### Lattice parameter b and lattice parameter c of crystals of space group Cmm2 that contain nitrogen

These are calculated values, not measured ones: lattice parameter b and lattice parameter c for 6 crystals of space group Cmm2 that contain nitrogen, computed with PBE+D3(BJ) using GPAW 26.7.0.

| crystal | b (Å) | c (Å) |
|---|---|---|
| Ti3SnN4Cl4 | 7.94 | 7.85 |
| ZrTi3N4Cl4 | 7.95 | 7.82 |
| HfTi3N4Cl4 | 7.97 | 7.81 |
| B2SbN | 7.16 | 5.67 |
| B2AsN | 7.23 | 5.19 |
| B2PN | 7.05 | 5.03 |

There is a tendency for the lattice parameter c to be larger where the lattice parameter b is larger. The trend breaks for HfTi3N4Cl4 and Ti3SnN4Cl4. Although HfTi3N4Cl4 has the larger lattice parameter b of the two (7.97 Å and 7.94 Å), its lattice parameter c is smaller, at 7.81 Å against 7.85 Å. B2PN sits at the low end with a lattice parameter c of 5.03 Å, and Ti3SnN4Cl4 at the high end with 7.85 Å. The lattice parameter c rises steadily down the group in B2PN 5.03 Å, B2AsN 5.19 Å, B2SbN 5.67 Å.